### Point defects in crystals that contain oxygen and their calculated maximum gap near the Fermi level and maximum atomic spin moment

The table below lists the maximum gap near the Fermi level and maximum atomic spin moment of 12 point defects in crystals that contain oxygen. All values were calculated with PBEsol in FLEUR. We did not relax the structures again. They had already been relaxed with r2SCAN.

```
crystal    crystal structure                                        defect  max. gap near the Fermi level (eV)  max. spin moment of an atom (μB)
SrO                rock salt             Sr interstitial, cell of 33 atoms                               3.212                               0.0
Mg3ZnO4                 Cmmm                  Zn vacancy, cell of 31 atoms                               3.607                               0.2
LaOF                    R-3m             Cu interstitial, cell of 25 atoms                               1.825                               0.3
Zr3TiO8                P-43m                                       12.5% N                               2.666                               0.4
ZrO2                  Pca2_1                                        25% Ca                               3.309                               0.5
YAlO3                    R32                                       16.7% N                               2.702                               0.5
Sr2ZrSnO6               I4/m                                       8.33% N                               3.099                               0.5
KLaTi2O6              P4/mmm                                       16.7% N                               0.803                               0.5
Tl2O                       –                                  25% N, sheet                               0.214                               0.6
Ba2ZrSnO6             P4/mmm                                       16.7% N                               2.250                               0.6
Li2O                    R-3m  25% N, +2% biaxial strain in the (111) plane                               3.501                               0.6
Y2O3                   P-3m1                                       16.7% N                               3.155                               0.7
```

The largest maximum gap near the Fermi level in the table belongs to the Zn vacancy in Mg3ZnO4, with 3.607 eV, and the smallest maximum gap near the Fermi level to Tl2O with 25% N, with 0.214 eV. Knowing the maximum gap near the Fermi level of a crystal in this set tells one little about its maximum atomic spin moment. The maximum gap near the Fermi level hardly distinguishes the Sr interstitial in SrO (3.212 eV) from Y2O3 with 16.7% N (3.155 eV), but the maximum atomic spin moment does: 0.0 μB against 0.7 μB.